Listed below are 10 crystals that contain zirconium with their volume per atom and density. All values were calculated with PBE in Quantum ESPRESSO 7.5.

| crystal | volume per atom (Å³) | density (g/cm³) |
|---|---|---|
| ZrHfO4 (P2_1/m) | 11.4 | 8.103 |
| Zr2CN (P-3m1) | 12.6 | 6.861 |
| NaLaZr2O6 (I-42m) | 13.8 | 5.298 |
| ZrCoSi2 (P4/mmm) | 14.3 | 5.979 |
| CaZrTiPbO6 (F-43m) | 13.2 | 6.081 |
| ZrTiN2 (P2/m) | 10.9 | 6.363 |
| ZrHf2CN2 (P-3m1) | 12.2 | 11.107 |
| BaSc2ZrO6 (R32) | 13.6 | 5.077 |
| BaSrZr2O6 (Fm-3m) | 14.8 | 5.631 |
| ZrHfS4 (I-4m2) | 24.3 | 4.534 |

Where the density is higher, the volume per atom is mostly smaller. Against this tendency, ZrCoSi2 has a higher density than BaSc2ZrO6 (5.979 g/cm³ against 5.077 g/cm³) and still a larger volume per atom (14.3 Å³ against 13.6 Å³). The larger volume per atom of ZrCoSi2 would by itself give a lower density. It is outweighed, however, by a mean atomic mass of 51.58 u, against 41.45 u for BaSc2ZrO6, and since density is mean atomic mass divided by volume per atom, ZrCoSi2 ends up the denser of the two. For the 3 crystals that contain nitrogen, the mean density is 8.110 g/cm³. For the remaining ones, it is 5.815 g/cm³. The density ranges from 4.534 g/cm³ for ZrHfS4 to 11.107 g/cm³ for ZrHf2CN2.